Computed minimum optical phonon frequency, mean nearest-neighbour distance and bulk modulus for crystals that contain antimony

We calculated the minimum optical phonon frequency, mean nearest-neighbour distance and bulk modulus of 10 crystals that contain antimony with GFN1-xTB, using tblite, and list them in the following table. Unlike the calculated columns, the mean atomic mass comes from the formula.

| crystal | structure | mean atomic mass (u) | min. optical phonon at Γ (cm⁻¹) | mean nearest-neighbour distance (Å) | bulk modulus (GPa) |
|---|---|---|---|---|---|
| In4SbP3 | I-42m | 84.25 | 26.35 | 2.6086 | 63.0 |
| Ga5SbAs4 | Cm | 77.01 | 36.87 | 2.5111 | 55.7 |
| Ga4SbAs5 | Cm | 77.53 | 29.61 | 2.4932 | 62.6 |
| Ga4SbAsP2 | I-42m | 67.19 | 62.66 | 2.4841 | 62.8 |
| Ga8SbP7 | Cm | 56.02 | 32.43 | 2.4465 | 66.2 |
| Al4SbP3 | P-43m | 40.33 | 74.37 | 2.4090 | 72.5 |
| Al5SbP4 | I-4 | 38.06 | 91.46 | 2.3948 | 68.4 |
| B4SbAsP2 | Cm | 37.73 | 113.82 | 2.0098 | 149.2 |
| Ga3SbN4 | Pm | 48.37 | 64.13 | 2.0088 | 106.5 |
| B6SbN5 | Cm | 21.39 | 123.42 | 1.6121 | 241.6 |

Values of bulk modulus range from 55.7 GPa for Ga5SbAs4 to 241.6 GPa for B6SbN5. In most cases, the higher the bulk modulus, the smaller the mean nearest-neighbour distance. Compared with Ga4SbAs5, In4SbP3 has a higher bulk modulus (63.0 GPa versus 62.6 GPa) and yet a larger mean nearest-neighbour distance (2.6086 Å versus 2.4932 Å).